**Computed mean nearest-neighbour distance and surface energy for films with (001) faces**

Using SevenNet-l3i5 in SevenNet, we calculated the mean nearest-neighbour distance and surface energy of 18 films with (001) faces, and the results are collected in the table below.

```
crystal         crystal structure    film  mean nearest-neighbour distance (Å)  surface energy (J/m²)
Hf2Cu(001)                 I4/mmm  11.2 Å                                2.784                   1.66
ZrNb(001)                  P2_1/m  11.3 Å                                2.792                   1.52
Ta2NbV2C5(001)               Immm   7.7 Å                                2.133                   2.85
MgZnO2(001)              I4_1/amd   4.3 Å                                2.128                   0.69
NaF(001)                rock salt  11.7 Å                                2.339                   0.28
NbPt8(001)                 I4/mmm   3.9 Å                                2.654                   1.77
TiO2(001)                    Pbcn   4.9 Å                                1.809                   0.76
FeAgAs(001)                P4/nmm   6.1 Å                                2.528                   0.32
ZrN(001)                rock salt  13.7 Å                                2.244                   1.19
HfN(001)                rock salt  13.5 Å                                2.209                   1.40
IrSi(001)                    Pnma  12.5 Å                                2.397                   1.43
WP(001)                      Pnma   9.4 Å                                2.425                   1.72
Sn(001)                  I4_1/amd  11.3 Å                                3.051                   0.25
Ti2N(001)                I4_1/amd   6.6 Å                                2.056                   1.64
GaInBi2(001)             P4_2/nmc   4.9 Å                                2.968                   0.10
TiSi2(001)                   Fddd  10.6 Å                                2.533                   1.65
Ta3Si2Ge4(001)                 C2   6.7 Å                                2.662                   1.62
GaInO3(001)                  C2/m   5.9 Å                                1.907                   1.02
```

No crystal in the table has a mean nearest-neighbour distance above that of Sn(001), which comes to 3.051 Å, and none falls below that of TiO2(001), at 1.809 Å. In this table, the mean nearest-neighbour distance does not rise or fall in any consistent way with the surface energy. Although Ti2N(001) and Ta3Si2Ge4(001) barely differ in surface energy (1.64 J/m² and 1.62 J/m²), their mean nearest-neighbour distance is clearly different (2.056 Å and 2.662 Å).